Calculated ionisation energy and effective electron mass are given for 9 sheets that contain bromine, using PBE+D3(BJ) as implemented in GPAW.

```json
[
  {"crystal": "InBrO", "form": "2 layers", "ionisation energy (eV)": 7.17, "electron mass (mₑ)": 0.30},
  {"crystal": "YBr3", "form": "single layer", "ionisation energy (eV)": 7.51, "electron mass (mₑ)": 1.20},
  {"crystal": "MoTe4Br", "form": "single layer", "ionisation energy (eV)": 5.12, "electron mass (mₑ)": 0.38},
  {"crystal": "NbSe2Br2", "form": "single layer", "ionisation energy (eV)": 5.21, "electron mass (mₑ)": 0.95},
  {"crystal": "AgSbBr4", "form": "3 layers", "ionisation energy (eV)": 6.02, "electron mass (mₑ)": 0.42},
  {"crystal": "CdHgBr4", "form": "single layer", "ionisation energy (eV)": 7.01, "electron mass (mₑ)": 0.46},
  {"crystal": "ZrBrN", "form": "2 layers", "ionisation energy (eV)": 6.40, "electron mass (mₑ)": 0.32},
  {"crystal": "GaAgBr4", "form": "2 layers", "ionisation energy (eV)": 6.00, "electron mass (mₑ)": 0.51},
  {"crystal": "ZnCdBr4", "form": "2 layers", "ionisation energy (eV)": 7.04, "electron mass (mₑ)": 0.30}
]
```

Across these crystals, ionisation energy does not follow effective electron mass in any evident way.